The following table gives calculated values of the density, mean nearest-neighbour distance and band gap for 6 crystals that contain scandium. All calculations were carried out with LDA+U in the unnamed code.

```
crystal,structure,density (g/cm³),mean nearest-neighbour distance (Å),band gap (eV)
CuScO2,R-3m,4.77,1.8901,3.384
Sc2InCu3O6,C2/m,5.39,1.8988,2.625
ScIn2Cu3O6,C2/m,5.99,1.9069,1.924
Sc2TaVO8,I-4,6.10,1.8581,2.582
ScTaVAlO8,I-4,6.20,1.8560,2.111
ScRh3C,Pm-3m,9.38,2.1742,0.000
```

Among the crystals of the table, CuScO2 had the largest band gap, at 3.384 eV, and ScRh3C the smallest, at 0.000 eV. Where the band gap was larger, the density was mostly lower. An exception was found in Sc2TaVO8 and ScIn2Cu3O6. Although the band gap was larger for Sc2TaVO8 (2.582 eV) than for ScIn2Cu3O6 (1.924 eV), the density of Sc2TaVO8 was higher: 6.10 g/cm³ against 5.99 g/cm³. Averaged over the 3 crystals that contain copper, the band gap came to 2.644 eV, against 1.564 eV for the remaining crystals.